The table lists the basal-plane lattice thermal conductivity at 300 K and volume per atom of 10 crystals of space group I-4m2, calculated with PET-MAD-S 1.6 in UPET. Unlike the other columns, the mean atomic mass follows directly from the formula.

```
crystal     mean atomic mass (u)  basal-plane lattice thermal conductivity at 300 K (W/(m K))  volume per atom (Å³)
GaIn2SbAs2                  95.2                                                         11.0                 28.48
Cd2HgS3                     86.9                                                          1.4                 25.65
Al3Ga2Sb5                   82.9                                                         35.6                 29.30
ZnCd2SeS2                   72.2                                                          6.4                 24.32
GaIn2P3                     65.4                                                         44.4                 23.80
AlGa2As3                    65.2                                                         36.2                 22.86
Al2GaAs3                    58.1                                                         44.6                 22.89
Zn3Be2SeS4                  42.1                                                         29.0                 18.02
AlGa2N3                     34.7                                                        134.0                 11.06
GaB2P3                      30.7                                                        111.7                 14.19
```

Mean atomic mass and volume per atom mostly rise together here. One exception: GaIn2SbAs2 has a higher mean atomic mass than Al3Ga2Sb5 (95.2 u against 82.9 u), while its volume per atom is smaller (28.48 Å³ against 29.30 Å³). The volume per atom is largest for Al3Ga2Sb5 (29.30 Å³) and smallest for AlGa2N3 (11.06 Å³).